This section reports mean nearest-neighbour distance, surface energy and band gap of 6 films with (11-20) faces that contain chlorine, computed with PBEsol in SIESTA 5.4.2.

| crystal | crystal structure | film | mean nearest-neighbour distance (Å) | surface energy (J/m²) | band gap (eV) |
|---|---|---|---|---|---|
| Cs3BrCl2(11-20) | P-3m1 | 9.9 Å | 3.3496 | 0.23 | 4.4 |
| Li4BrCl3(11-20) | R-3m | 3.7 Å | 2.3515 | 0.35 | 5.2 |
| LuScPCl(11-20) | R3m | 3.8 Å | 2.5219 | 1.20 | 0.0 |
| Cs2TiPCl(11-20) | P-6m2 | 8.5 Å | 2.9789 | −0.02 | 0.0 |
| RbBa2PCl2(11-20) | P-6m2 | 4.5 Å | 3.0309 | 0.45 | 1.3 |
| Ca2NCl(11-20) | P-3m1 | 3.6 Å | 2.2935 | 0.79 | 1.3 |

Splitting the table by whether the crystals contain phosphorus gives mean band gaps of 0.4 eV for those 3 crystals and 3.6 eV for the others. No clear relation between the band gap and the surface energy is apparent in this table.